For 14 films with (010) faces, the work function and density of states near the Fermi level were calculated with PBEsol, using GPAW, and the results are collected in the following table.

| crystal | crystal structure | film | work function (eV) | DOS within 0.2 eV of the Fermi level (states/eV per atom) |
|---|---|---|---|---|
| Hf2TiMoC4(010) | C2/m | 7.9 Å | 3.626 | 0.333 |
| NiPtSi2(010) | – | 11 Å, Si at the surface | 4.927 | 0.342 |
| NiPdSi2(010) | P2_1/m | 10.2 Å | 4.836 | 0.374 |
| Pt6Te5S(010) | Cm | 17.5 Å | 4.828 | 0.439 |
| Pd2SiGe(010) | Pmc2_1 | 6.2 Å | 4.370 | 0.473 |
| TaW2Mo(010) | – | 9 Å, Mo at the surface | 4.660 | 0.707 |
| NbWSi3Ge(010) | Amm2 | 4.6 Å | 4.350 | 0.723 |
| TiSi2(010) | Fddd | 4.1 Å | 4.459 | 0.741 |
| NbMo(010) | Cmmm | 18.2 Å | 4.607 | 0.750 |
| TaWSi(010) | – | 9 Å, Ta at the surface | 4.109 | 0.887 |
| CoCu3Ag(010) | Imm2 | 7.2 Å | 4.567 | 0.902 |
| TiNi(010) | – | 10 Å, Ni at the surface | 4.362 | 1.001 |
| AgPt2Ir(010) | – | 8 Å, Ag at the surface | 4.995 | 1.096 |
| MnFe2Co2(010) | Imm2 | 3.5 Å | 4.696 | 1.281 |

MnFe2Co2(010) shows the highest density of states near the Fermi level in the table (1.281 states/eV per atom), while the lowest belongs to Hf2TiMoC4(010) (0.333 states/eV per atom). For this set, the work function and the density of states near the Fermi level appear to be unrelated. The work function of Pd2SiGe(010), 4.370 eV, lies close to that of TiNi(010), 4.362 eV. The density of states near the Fermi level, however, is 0.473 states/eV per atom for Pd2SiGe(010) and 1.001 states/eV per atom for TiNi(010).